## Crystals that contain lead: formation energy and Young's modulus

For 6 crystals that contain lead, PET-MAD-S 1.6 calculations in UPET yield the formation energy and Young's modulus shown in the table.

| crystal | formation energy (eV/atom) | Young's modulus (GPa) |
|---|---|---|
| Pb4TeSeS2 (C2/m) | −0.6341 | 60.88 |
| SiSnPb (Cm) | 0.2759 | 56.11 |
| Si8Ge6SnPb5 (Pm) | 0.2709 | 75.01 |
| K2Na2Pb2PN3 (Fmm2) | 0.2921 | 32.68 |
| ZnBePb2As4 (P1) | −0.0989 | 78.98 |
| CaPbF4 (R-3m) | −3.4094 | 78.48 |

ZnBePb2As4 tops the table in Young's modulus with 78.98 GPa. K2Na2Pb2PN3 sits at the bottom with 32.68 GPa. A higher formation energy usually goes with a lower Young's modulus in this set. Si8Ge6SnPb5 and Pb4TeSeS2 go the other way. Si8Ge6SnPb5 has the higher formation energy, 0.2709 eV/atom against −0.6341 eV/atom, and still its Young's modulus is higher, 75.01 GPa against 60.88 GPa. The formation energy hardly separates SiSnPb (0.2759 eV/atom) from Si8Ge6SnPb5 (0.2709 eV/atom), while the Young's modulus does: 56.11 GPa against 75.01 GPa.